## Ionisation energy, electron affinity and band gap of single layers

This table collects calculated ionisation energy, electron affinity and band gap for 9 single layers, obtained with HSE06 in Quantum ESPRESSO. The structures were not relaxed with the method used here but with r2SCAN.

```
crystal  ionisation energy (eV)  electron affinity (eV)  band gap (eV)
ZnCoBr4                     7.5                    4.42            3.1
YCl3                        9.4                    2.90            6.5
CdBr2                       8.0                    3.71            4.3
ZnH2O2                      5.0                    1.15            3.9
HfS3                        6.5                    4.67            1.8
ZrBr2                       4.8                    3.61            1.1
CdCl2                       8.9                    3.74            5.2
CdH2O2                      5.4                    1.72            3.7
ZrS3                        6.7                    4.60            2.1
```

A higher ionisation energy mostly goes with a larger band gap in this table. An exception appears when ZrS3 is compared with ZnH2O2. With an ionisation energy of 6.7 eV against 5.0 eV, ZrS3 has the higher ionisation energy, while its band gap (2.1 eV) is smaller than that of ZnH2O2 (3.9 eV). YCl3 has the highest ionisation energy in the set, 9.4 eV, while ZrBr2 has the lowest ionisation energy, 4.8 eV.